## Films that contain tin: minimum direct gap, surface energy relative to the bulk and H2 and electron affinity

Calculated values of the minimum direct gap, surface energy relative to the bulk and H2 and electron affinity follow for 8 films that contain tin. The method is PBE, and the program is GPAW 26.7.0.

| crystal | crystal structure | film | minimum direct gap (eV) | surface energy against bulk and H2 (J/m²) | electron affinity (eV) |
|---|---|---|---|---|---|
| GeSn(110) | zinc blende | 6.6 Å, H-capped | 0.99 | 0.4 | 3.81 |
| SiGe4Sn(11-20) | P3m1 | 6.2 Å, H-capped | 1.47 | 0.3 | 3.52 |
| Si3Ge2Sn(100) | Imm2 | 6.1 Å, H-capped | 1.09 | 0.2 | 3.53 |
| Si2Ge3Sn(11-20) | P3m1 | 6.1 Å, H-capped | 1.48 | 0.2 | 3.38 |
| Si3GeSn2(010) | Cm | 6.2 Å, H-capped | 1.22 | 0.2 | 3.48 |
| SiGeSn2(11-20) | P3m1 | 6.4 Å, H-capped | 1.69 | 0.2 | 3.46 |
| Si2Sn(110) | Imma | 7.7 Å, H-capped | 1.94 | 0.1 | 3.42 |
| SiSn(11-20) | P3m1 | 4.3 Å, H-capped | 1.88 | 0.1 | 3.23 |

Crystals with a larger minimum direct gap mostly have a smaller electron affinity. Compare SiGe4Sn(11-20) with Si3GeSn2(010): the minimum direct gap is 1.47 eV and 1.22 eV, so SiGe4Sn(11-20) has the larger minimum direct gap. The electron affinity of SiGe4Sn(11-20) (3.52 eV) is nevertheless larger than that of Si3GeSn2(010) (3.48 eV). Highest value of minimum direct gap: Si2Sn(110), 1.94 eV. Lowest value: GeSn(110), 0.99 eV.